Table of crystals that contain gadolinium with their formation energy, net spin moment per atom and volume per atom

Below you'll find formation energy, net spin moment per atom and volume per atom for 11 crystals that contain gadolinium. These are calculated values (PBE+U, run in VASP 6.6.1). Mean atomic mass is just worked out from the formula, so it isn't a computed result like the other columns.

```
crystal              formation energy (eV/atom)  net moment per atom (μB)  volume per atom (Å³)  mean atomic mass (u)
Gd3Al2Pt2 (Pbcm)                          -0.91                     3.252                  22.7                 130.8
Gd2NiPtP2 (Pmc2_1)                        -1.25                     2.405                  18.6                 105.0
GdCd4Pd (Cmcm)                            -0.33                     1.231                  23.2                 118.9
GdVB4 (Pbam)                              -0.65                     1.160                  10.2                  41.9
Sr3Gd2Mg2Sb6 (Pbam)                       -0.82                     1.083                  32.3                 104.3
Gd2Y6Rh5B12 (C2/m)                        -0.45                     0.578                  14.6                  59.7
GdRu4Sn6 (I-42m)                          -0.29                     0.000                  21.6                 115.8
NaGdVO4 (Pbcm)                            -2.92                     0.000                  12.8                  42.2
Gd4Ga12Ni (Im-3m)                         -0.55                     0.000                  19.0                  89.7
Gd2HfO5 (Cmcm)                            -3.93                     0.000                  16.3                  71.6
CsGdCdTe3 (Cmcm)                          -1.30                     0.000                  39.7                 130.9
```

In this set, knowing the mean atomic mass doesn't tell you much about the net spin moment per atom. With 105.0 u and 104.3 u, Gd2NiPtP2 and Sr3Gd2Mg2Sb6 are almost level in mean atomic mass. Their net spin moment per atom is another matter: 2.405 μB against 1.083 μB.